Here are 13 crystals that contain oxygen. The columns show volume per atom and band gap. These are calculated values. The method is optB88-vdW, and the program is CP2K. The mean atomic mass comes straight from the chemical formula. It is not part of the calculations.

| crystal | structure | volume per atom (Å³) | band gap (eV) | mean atomic mass (u) |
|---|---|---|---|---|
| TaAsO | P2_1/c | 15.74 | 0.00 | 90.6 |
| OsO2 | rutile | 10.83 | 0.00 | 74.1 |
| ZnHgSn2O4 | P4mm | 18.02 | 0.42 | 70.9 |
| WMoBr4O4 | Pm | 25.20 | 0.67 | 66.3 |
| Rb2Sn2O3 | R-3m | 24.11 | 1.18 | 65.2 |
| LaCuO2 | R-3m | 18.54 | 2.73 | 58.6 |
| HfSiO4 | I4_1/amd | 10.77 | 5.35 | 45.1 |
| InGaZnO4 | R3m | 12.21 | 1.06 | 44.8 |
| MoTe3O12 | R-3 | 12.99 | 1.16 | 41.9 |
| MoO3 | P2_1/m | 12.60 | 1.76 | 36.0 |
| ZrTi3O8 | C222 | 12.35 | 2.15 | 30.2 |
| CrO3 | Ama2 | 14.33 | 1.91 | 25.0 |
| SiO2 | C222_1 | 14.25 | 5.53 | 20.0 |

The band gap and the mean atomic mass tend to move in opposite directions. A larger band gap usually comes with a lower mean atomic mass. LaCuO2 and MoTe3O12 break this trend. LaCuO2 has the larger band gap of the two, 2.73 eV against 1.16 eV. Yet its mean atomic mass is higher: 58.6 u against 41.9 u. HfSiO4 and MoO3 likewise go against the tendency. The band gap of HfSiO4 is 5.35 eV, and that of MoO3 is 1.76 eV. The larger band gap belongs to HfSiO4. Even so, HfSiO4 has the higher mean atomic mass. Its value is 45.1 u, compared with 36.0 u for MoO3.